We calculated the formation energy and minimum direct gap of 9 crystals of two elements. The method was PBEsol, and the program was Quantum ESPRESSO. The results fill the table below. No calculation went into the mean atomic mass. The formula determines it.

| crystal | structure | formation energy (eV/atom) | mean atomic mass (u) | minimum direct gap (eV) |
|---|---|---|---|---|
| BAs | wurtzite | -0.01 | 42.87 | 2.14 |
| GaN | R-3m | -0.08 | 41.87 | 1.15 |
| CO2 | P6_322 | -0.79 | 14.67 | 5.82 |
| CO2 | I-42d | -1.04 | 14.67 | 8.05 |
| BaSe3 | P4/mbm | -1.04 | 93.56 | 1.00 |
| Sr3As2 | R-3c | -1.08 | 82.54 | 0.83 |
| LiBr | zinc blende | -1.66 | 43.42 | 4.86 |
| SnF2 | rutile | -2.19 | 52.24 | 2.62 |
| La2O3 | P-3m1 | -3.49 | 65.16 | 3.88 |

At the top for minimum direct gap stands CO2 (I-42d), with 8.05 eV. At the bottom stands Sr3As2, with 0.83 eV. Sort the crystals by minimum direct gap, and the mean atomic mass mostly falls as you go. La2O3 and GaN go against the trend. The minimum direct gap is 3.88 eV for La2O3 and 1.15 eV for GaN. But the mean atomic mass is 65.16 u for La2O3 and 41.87 u for GaN, so it is higher for La2O3. 3 crystals in the table contain oxygen. Their mean minimum direct gap is 5.92 eV. For the rest, it is 2.10 eV.